### Mean nearest-neighbour distance, elastic constant C33 and elastic constant C12 across crystals that contain selenium

This table holds mean nearest-neighbour distance, elastic constant C33 and elastic constant C12 for 15 crystals that contain selenium, all calculated in the unnamed code at the r2SCAN+D3(BJ) level.

```
crystal    structure  mean nearest-neighbour distance (Å)  C33 (GPa)  C12 (GPa)
ScSbTeSe2        R3m                               2.7977      55.84       24.9
In2TeSe          R3m                               2.7408      28.56       19.1
CdSe        wurtzite                               2.6409      83.56       46.7
WMoTe2Se2      P-6m2                               2.6267      51.21       33.9
PtTeSe         P-3m1                               2.6128      35.67       56.7
InAgSe2        I-42d                               2.6077      61.98       48.8
NbSe2       P6_3/mmc                               2.5980      48.86       52.6
MoSe2       P6_3/mmc                               2.5248      51.99       45.6
PdSe2      CdI2 type                               2.5210      57.87       58.5
Ga2TeSe        P-6m2                               2.4956      29.11       23.5
GaSe             R3m                               2.4430      31.64       26.6
CdAsSe3          R-3                               2.4121      29.70       28.3
Ga2SeS         P-6m2                               2.3908      33.22       29.8
NiSe2         P6_3mc                               2.3740      57.92       63.5
CdPSe3           R-3                               2.3150      28.64       30.5
```

As a rule, the elastic constant C12 is higher in crystals whose elastic constant C33 is higher. Compare ScSbTeSe2 and PtTeSe: elastic constant C33 is 55.84 GPa and 35.67 GPa, elastic constant C12 is 24.9 GPa and 56.7 GPa. So ScSbTeSe2 has the higher elastic constant C33 but the lower elastic constant C12. Averaged over the 3 crystals that contain gallium, elastic constant C33 is 31.32 GPa. Over the remaining crystals it is 49.32 GPa.